A table of band gap and mean nearest-neighbour distance for sheets that contain zirconium

Here we look at 16 sheets that contain zirconium. For each one, the table gives the band gap and mean nearest-neighbour distance, calculated with r2SCAN+D3(BJ) using VASP 6.6.1.

| crystal | form | band gap (eV) | mean nearest-neighbour distance (Å) |
|---|---|---|---|
| ZrSnSe4 | single layer | 0.00 | 2.69 |
| ZrHfSe3S | 3 layers | 0.78 | 2.61 |
| ZrHfSe2S2 | 2 layers | 0.98 | 2.58 |
| ZrHfTe2Se2 | 2 layers | 0.00 | 2.74 |
| ZrMo2O8 | single layer | 3.71 | 1.78 |
| Zr2HfTiSe8 | single layer | 0.44 | 2.63 |
| ZrHf4S10 | 2 layers | 1.51 | 2.54 |
| ZrTaSe2S2 | 3 layers | 0.00 | 2.53 |
| ZrNbTe2S2 | 2 layers | 0.00 | 2.61 |
| ZrS3 | single layer | 1.49 | 2.33 |
| ZrTe5 | single layer | 0.00 | 2.89 |
| ZrHf2TiBr4N4 | 2 layers | 1.49 | 2.27 |
| ZrSe3 | single layer | 0.87 | 2.54 |
| Zr4Te5Se3 | single layer | 0.00 | 2.78 |
| ZrHf2Se6 | 2 layers | 0.83 | 2.67 |
| ZrHfTiS6 | single layer | 1.07 | 2.47 |

On average, the band gap is 0.00 eV for the 4 crystals that contain tellurium and 1.10 eV for all the others. As a rule, crystals with a larger band gap have a smaller mean nearest-neighbour distance, though the rule does not hold in every case. We can see an exception when we compare ZrHf2Se6 with ZrTaSe2S2. ZrHf2Se6 has the larger band gap (0.83 eV against 0.00 eV), and yet its mean nearest-neighbour distance of 2.67 Å is larger than the 2.53 Å of ZrTaSe2S2.